# Results for crystals that contain tin: mean nearest-neighbour distance and band gap

For 15 crystals that contain tin, the mean nearest-neighbour distance and band gap were calculated with mBEEF, using VASP 6.6.1, and are collected in the table.

| crystal | structure | mean nearest-neighbour distance (Å) | band gap (eV) |
|---|---|---|---|
| GeSn | zinc blende | 2.655 | 0.0 |
| BaSnO3 | R-3 | 2.178 | 3.5 |
| Sn4Se7S | R3m | 2.674 | 0.9 |
| NaGaSnS4 | I-4 | 2.367 | 3.0 |
| SrSnO3 | cubic perovskite | 2.206 | 2.0 |
| Ge3Sn | P-4m2 | 2.541 | 0.0 |
| SnO2 | P4_2/nmc | 2.035 | 1.5 |
| Pd3Sn7 | Im-3m | 2.804 | 0.0 |
| Sn2SeS3 | R-3m | 2.601 | 1.3 |
| SnSeS | P4/mbm | 2.502 | 0.0 |
| Cd2SiSnP4 | I-4 | 2.367 | 1.7 |
| TaSn | zinc blende | 2.698 | 0.0 |
| Si7Sn | R3m | 2.369 | 0.3 |
| SnS2 | Fd-3m | 2.576 | 1.8 |
| Sn2PbSe3 | P-3m1 | 3.026 | 0.0 |

In general, the band gap is smaller where the mean nearest-neighbour distance is larger. An exception is seen for Sn4Se7S and SnSeS: Sn4Se7S has the larger mean nearest-neighbour distance of the two (2.674 Å against 2.502 Å), yet its band gap is larger (0.9 eV against 0.0 eV). Another exception is found for NaGaSnS4 and SnO2. Although NaGaSnS4 has the larger mean nearest-neighbour distance (2.367 Å against 2.035 Å), its band gap of 3.0 eV is larger than that of SnO2 (1.5 eV). The crystals BaSnO3 and SrSnO3 have nearly the same mean nearest-neighbour distance (2.178 Å and 2.206 Å) but clearly different values of band gap (3.5 eV and 2.0 eV). The largest mean nearest-neighbour distance in the table is found for Sn2PbSe3 (3.026 Å), the smallest for SnO2 (2.035 Å).